## Crystals that contain platinum: density, Fermi velocity and volume per atom

For 8 crystals that contain platinum, the density, Fermi velocity and volume per atom are given in the following table. The values were obtained from calculations with PBE in GPAW.

\begin{tabular}{lrrrr}
\hline
crystal & structure & density (g/cm³) & mean Fermi velocity (×10⁵ m/s) & volume per atom (Å³) \\
\hline
AuPt2Sn & Heusler & 16.66 & 8.8 & 17.6 \\
MgPtSb & half-Heusler & 8.87 & 7.8 & 21.3 \\
Al2CuPt & P3m1 & 8.64 & 7.0 & 15.0 \\
PtGe2 & P6/mmm & 10.82 & 5.7 & 17.4 \\
AlPt3 & Cu3Au type & 16.87 & 3.8 & 15.1 \\
Mn3Pt & Cu3Au type & 12.33 & 3.6 & 12.1 \\
Ni3Pt & Cmmm & 12.55 & 2.4 & 12.3 \\
MnGaPtRu & F-43m & 12.27 & 2.0 & 14.2 \\
\hline
\end{tabular}

A higher Fermi velocity mostly goes with a larger volume per atom in this table, but not in every case. The trend does not hold everywhere. Compared with MnGaPtRu, Mn3Pt has a higher Fermi velocity (3.6 ×10⁵ m/s against 2.0 ×10⁵ m/s), but its volume per atom is smaller (12.1 Å³ against 14.2 Å³). The Fermi velocity ranges from 2.0 ×10⁵ m/s for MnGaPtRu to 8.8 ×10⁵ m/s for AuPt2Sn.

The densities given by PBE are usually slightly too low, because the volumes it gives are usually slightly larger than measured.